# Drude plasma energy and Fermi velocity of crystals that contain aluminium

Calculations with PBEsol in the unnamed plane-wave code give the Drude plasma energy and Fermi velocity for the 9 crystals that contain aluminium in the table below.

\begin{tabular}{lrrr}
\hline
crystal & structure & Drude plasma energy (eV) & mean Fermi velocity (×10⁵ m/s) \\
\hline
Ti2AlN & R-3m & 3.574 & 3.3 \\
TaAlN2 & P3m1 & 3.617 & 3.2 \\
AlAsPN & Pmm2 & 3.965 & 6.2 \\
TiAl2Ni & P4/mmm & 4.309 & 3.8 \\
AlCu2Ru & F-43m & 4.744 & 5.1 \\
Al2CuRu & P4/mmm & 5.609 & 6.5 \\
AlRh & P3m1 & 5.942 & 4.7 \\
AlCu & CsCl type & 7.539 & 8.9 \\
AlNiCu2 & F-43m & 7.859 & 8.1 \\
\hline
\end{tabular}

As a rule of thumb, a higher Fermi velocity goes with a higher Drude plasma energy in this table, with some exceptions. One exception: AlAsPN has a higher Fermi velocity than AlRh (6.2 ×10⁵ m/s against 4.7 ×10⁵ m/s), while its Drude plasma energy is lower (3.965 eV against 5.942 eV). The 3 crystals that contain nitrogen have a mean Drude plasma energy of 3.719 eV, the others one of 6.000 eV.